Calculated band gaps of crystals that contain oxygen

We report the band gaps of 13 crystals that contain oxygen. The values were obtained from PBE calculations in FLEUR. The calculations used structures that had previously been relaxed with PBEsol. The mean atomic mass in the table is not a result of the calculations. It follows directly from the chemical formula.

| crystal | structure | band gap (eV) | mean atomic mass (u) |
|---|---|---|---|
| HfO2 | Pbca | 4.1 | 70.16 |
| Zr2HfO6 | Immm | 3.5 | 50.77 |
| MgTaNbO6 | P4_2nm | 2.6 | 43.79 |
| CeO2 | fluorite | 2.0 | 57.37 |
| Ba3Ti2SnO9 | P4/mmm | 1.9 | 51.36 |
| SrTi2PbO6 | P4/mmm | 1.5 | 48.65 |
| SrSiGePbO6 | Pmmm | 0.5 | 49.15 |
| CuO | rock salt | 0.0 | 39.77 |
| Ba2TiNbO6 | P4/mmm | 0.0 | 51.14 |
| SrEuTi2O6 | Fm-3m | 0.0 | 43.13 |
| TiIr3O8 | C2/m | 0.0 | 62.71 |
| Ge6O | P-31m | 0.0 | 64.54 |
| CuPbO2 | P4/mmm | 0.0 | 75.69 |

Zr2HfO6 and Ba2TiNbO6 have nearly the same mean atomic mass, 50.77 u and 51.14 u, but their band gap differs clearly, 3.5 eV against 0.0 eV. No consistent trend connects the mean atomic mass with the band gap in this table.